# Surface energy, work function and density of states near the Fermi level of films that contain silicon

The surface energy, work function and density of states near the Fermi level shown for these 9 films that contain silicon are calculated values, obtained with r2SCAN+rVV10 in the unnamed plane-wave code.

```
crystal	crystal structure	film	surface energy (J/m²)	work function (eV)	DOS within 0.2 eV of the Fermi level (states/eV per atom)
Ni3Si(311)	Cu3Au type	5.2 Å	2.83	4.722	0.8
Co3Si(0001)	P6_3/mmc	5.9 Å	2.73	5.044	1.3
NiPtSi2(010)	Pmc2_1	11.6 Å	2.50	4.767	0.5
Ti2CoNi2Si4(11-20)	P3m1	5.8 Å	2.38	4.477	0.5
HfTiSi2Ge2(110)	F222	8.6 Å	2.18	4.187	0.5
CoNi2Si6(100)	Immm	7.6 Å	1.80	5.043	0.3
TiSi(100)	Cmmm	7.2 Å	1.80	3.923	0.6
ThCoSi3(100)	I4mm	8.3 Å	1.61	3.922	0.3
Si2Pb3C(100)	I-4m2	4.1 Å	0.70	4.660	0.2
```

As a rule, though not without exceptions, the density of states near the Fermi level is higher where the surface energy is higher. The rule does not hold for every pair. NiPtSi2(010) has a higher surface energy than TiSi(100) (2.50 J/m² against 1.80 J/m²), yet a lower density of states near the Fermi level (0.5 states/eV per atom against 0.6 states/eV per atom). Of all the crystals listed, Ni3Si(311) has the highest surface energy (2.83 J/m²) and Si2Pb3C(100) the lowest surface energy (0.70 J/m²).